**Crystals that contain nickel and their density and volume per atom**

For 10 crystals that contain nickel, we calculated the density and volume per atom with PBEsol, running Quantum ESPRESSO. Here is what came out. We did not calculate the mean atomic mass. It is simply worked out from the formula.

\begin{tabular}{lrrr}
\hline
crystal & mean atomic mass (u) & density (g/cm³) & volume per atom (Å³) \\
\hline
Hf3Ni2Si3 (Cmcm) & 92.14 & 10.3 & 14.885 \\
NiCuAgSn (F-43m) & 87.20 & 9.8 & 14.788 \\
LaZnCo3Ni (P-6m2) & 73.30 & 8.5 & 14.252 \\
V2NiSi6 (Immm) & 36.57 & 4.3 & 13.995 \\
CoNi4Si10 (I4/m) & 38.30 & 5.0 & 12.835 \\
NiRu3 (P-6m2) & 90.48 & 11.8 & 12.719 \\
CoNiSi4 (Pmmn) & 38.33 & 5.0 & 12.632 \\
KNiF3 (cubic perovskite) & 30.96 & 4.1 & 12.549 \\
MnNiAs2O6 (R3m) & 35.95 & 5.1 & 11.806 \\
NiCN2 (Cmcm) & 24.68 & 4.5 & 9.181 \\
\hline
\end{tabular}

None of the other crystals reaches the volume per atom of Hf3Ni2Si3, which is 14.885 Å³, and none goes below that of NiCN2, which is 9.181 Å³. Where the mean atomic mass is higher, the volume per atom is usually larger too. NiRu3 and LaZnCo3Ni go against this. The mean atomic mass of NiRu3 is higher (90.48 u versus 73.30 u), but its volume per atom, 12.719 Å³, is smaller than the 14.252 Å³ of LaZnCo3Ni.